Using GPAW at the r2SCAN level, we obtain the change in volume per atom, density of states near the Fermi level and distance to the site's neighbours for 13 point defects in crystals that contain silver. The table below summarizes them.

```
crystal     crystal structure                      defect  change in volume (%)  DOS within 0.4 eV of the Fermi level (states/eV per atom)  mean distance to neighbours (Å)
CsAgF3                 I4/mcm                     16.7% O                  -0.2                                                      0.599                             1.99
SrAg2                    Imma                      25% La                  -1.0                                                      0.488                             3.55
AgPt                     R-3m                      25% Li                  -3.0                                                      0.388                             2.81
RbIn6Ag4                P-6m2                      25% Hg                   3.6                                                      0.329                             3.01
Ag                   P6_3/mmc                      25% Pt                  -4.2                                                      0.328                             2.85
Ag3Sb                    Pmm2                    16.7% Mg                   1.4                                                      0.285                             3.03
CuAg                   P4/nmm                      25% Cd                   7.2                                                      0.269                             2.78
CdAg                CsCl type                      25% Li                  -1.3                                                      0.248                             2.88
Mg4CdAg5               P4/mmm                      25% In                   2.3                                                      0.246                             2.97
SrAg4Sb2                 R-3m                      25% Cd                   1.7                                                      0.218                             3.18
Al6CoCu2Ag               P3m1  Pt-doped, cell of 30 atoms                   1.1                                                      0.199                             2.68
MgAgSb           half-Heusler  Ge-doped, cell of 24 atoms                  -2.1                                                      0.130                             2.71
Ag2F                CdI2 type                      25% Na                   2.9                                                      0.110                             2.14
```

Knowing the density of states near the Fermi level of a crystal in this table tells little about its distance to the site's neighbours. SrAg2 with 25% La shows the largest distance to the site's neighbours in the table (3.55 Å), while CsAgF3 with 16.7% O shows the smallest (1.99 Å).